Crystals that contain niobium: volume per atom, density and formation energy

For 8 crystals that contain niobium, volume per atom, density and formation energy as calculated with PBEsol using the unnamed code. The mean atomic mass is not calculated but taken from the formula.

```json
[
  {"crystal": "Ti2TaNbW4 (P2/m)", "volume per atom (Å³)": 16.1, "density (g/cm³)": 14.264, "formation energy (eV/atom)": -0.0348, "mean atomic mass (u)": 138.1},
  {"crystal": "Ta2NbRu3 (P4/mmm)", "volume per atom (Å³)": 15.6, "density (g/cm³)": 13.458, "formation energy (eV/atom)": -0.2727, "mean atomic mass (u)": 126.3},
  {"crystal": "Nb3C2 (P4/mbm)", "volume per atom (Å³)": 11.8, "density (g/cm³)": 8.493, "formation energy (eV/atom)": -0.2712, "mean atomic mass (u)": 60.5},
  {"crystal": "Nb2P3 (P-6m2)", "volume per atom (Å³)": 16.4, "density (g/cm³)": 5.649, "formation energy (eV/atom)": -0.7872, "mean atomic mass (u)": 55.7},
  {"crystal": "NbSi2 (P6/mmm)", "volume per atom (Å³)": 14.4, "density (g/cm³)": 5.716, "formation energy (eV/atom)": -0.1769, "mean atomic mass (u)": 49.7},
  {"crystal": "TiNbMo2N4 (P3m1)", "volume per atom (Å³)": 9.9, "density (g/cm³)": 8.133, "formation energy (eV/atom)": -1.0125, "mean atomic mass (u)": 48.6},
  {"crystal": "K2TaNbO6 (Pm)", "volume per atom (Å³)": 12.7, "density (g/cm³)": 5.842, "formation energy (eV/atom)": -2.6677, "mean atomic mass (u)": 44.8},
  {"crystal": "BaNb6O16 (Amm2)", "volume per atom (Å³)": 13.0, "density (g/cm³)": 5.267, "formation energy (eV/atom)": -2.7810, "mean atomic mass (u)": 41.3}
]
```

The highest formation energy belongs to Ti2TaNbW4 at -0.0348 eV/atom, the lowest formation energy to BaNb6O16 at -2.7810 eV/atom. Crystals with a higher mean atomic mass mostly have a higher formation energy. An exception is Ta2NbRu3: its mean atomic mass is higher than that of NbSi2 (126.3 u against 49.7 u), yet its formation energy is lower (-0.2727 eV/atom against -0.1769 eV/atom).